For 7 crystals with the antifluorite structure, we calculated the formation energy, lattice parameter a and density with PET-MAD-S 1.6, running UPET. Here is what came out. The mean atomic mass needs no calculation, since the formula fixes it.

```
crystal	formation energy (eV/atom)	a (Å)	density (g/cm³)	mean atomic mass (u)
In2Au	-0.29	6.5742	9.97	142.20
Sn2C	1.49	6.2369	6.83	83.14
Mg2Pb	-0.17	6.8405	5.31	85.27
Li2Pb	-0.11	6.5875	5.14	73.69
Mg2Sn	-0.27	6.7509	3.61	55.77
Mg2Ge	-0.36	6.3671	3.12	40.41
Mg2Si	-0.21	6.3301	2.01	25.56
```

As a rough rule here, the higher the density, the higher the mean atomic mass. Sn2C and Mg2Pb go against this. The density of Sn2C is higher (6.83 g/cm³ versus 5.31 g/cm³), but its mean atomic mass, 83.14 u, is lower than the 85.27 u of Mg2Pb. The lower density of Mg2Pb comes entirely from how much space its atoms need. Its volume per atom is 26.7 Å³, against 20.2 Å³ for Sn2C, which outweighs the heavier atoms of Mg2Pb. For Mg2Si 2.01 g/cm³, Mg2Ge 3.12 g/cm³, Mg2Sn 3.61 g/cm³, Mg2Pb 5.31 g/cm³, with one element swapped for the next one down the group, the density increases step by step.